## Calculated volume per atom, band gap and density of crystals with the wurtzite structure

We calculated the volume per atom, band gap and density of 6 crystals with the wurtzite structure with r2SCAN-L as implemented in VASP, and the values are collected in the table. The mean atomic mass in the table was obtained from the chemical formula and was not a result of the calculations.

\begin{tabular}{lrrrr}
\hline
crystal & volume per atom (Å³) & band gap (eV) & density (g/cm³) & mean atomic mass (u) \\
\hline
PdTe & 26.73 & 0.0 & 7.3 & 117 \\
BSb & 18.10 & 1.0 & 6.1 & 66 \\
GaN & 11.51 & 1.9 & 6.0 & 42 \\
MgS & 22.24 & 4.0 & 2.1 & 28 \\
BP & 11.67 & 1.3 & 3.0 & 21 \\
SiC & 10.33 & 2.6 & 3.2 & 20 \\
\hline
\end{tabular}

The largest volume per atom in the set belonged to PdTe, at 26.73 Å³, while SiC had the smallest volume per atom, at 10.33 Å³. The volume per atom tended to be larger where the mean atomic mass was higher, with some exceptions. An exception was BSb, whose mean atomic mass of 66 u exceeded the 28 u of MgS, while its volume per atom of 18.10 Å³ was smaller than the 22.24 Å³ of MgS.